**Table of energy above the bulk, mean nearest-neighbour distance and density of states near the Fermi level: sheets that contain molybdenum**

The table collects calculated energy above the bulk, mean nearest-neighbour distance and density of states near the Fermi level for 7 sheets that contain molybdenum. The method was LDA, and the program SIESTA.

```
crystal,form,energy above the bulk (J/m²),mean nearest-neighbour distance (Å),DOS within 0.2 eV of the Fermi level (states/eV per atom)
MoBiN3,2 layers,3.23,1.9705,0.453
VMoS4,single layer,0.37,2.3418,0.548
ReMoS4,3 layers,0.34,2.3744,0.423
ReMo2SeS5,single layer,0.41,2.3934,0.622
TaMoS4,2 layers,0.38,2.4057,0.446
YMoSe3,single layer,0.33,2.5283,0.593
MoTe2,2 layers,0.33,2.7309,0.287
```

There is a tendency for energy above the bulk and mean nearest-neighbour distance to run in opposite directions: a higher energy above the bulk generally comes with a smaller mean nearest-neighbour distance. The tendency has exceptions. One is ReMo2SeS5, which has a higher energy above the bulk than VMoS4 (0.41 J/m² against 0.37 J/m²) but a mean nearest-neighbour distance of 2.3934 Å, larger than the 2.3418 Å of VMoS4. Likewise, TaMoS4 and ReMoS4 do not follow the pattern. The energy above the bulk of TaMoS4 is higher than that of ReMoS4 (0.38 J/m² and 0.34 J/m² respectively), whereas its mean nearest-neighbour distance is larger (2.4057 Å against 2.3744 Å). Of all the crystals listed, MoTe2 has the largest mean nearest-neighbour distance (2.7309 Å) and MoBiN3 the smallest (1.9705 Å).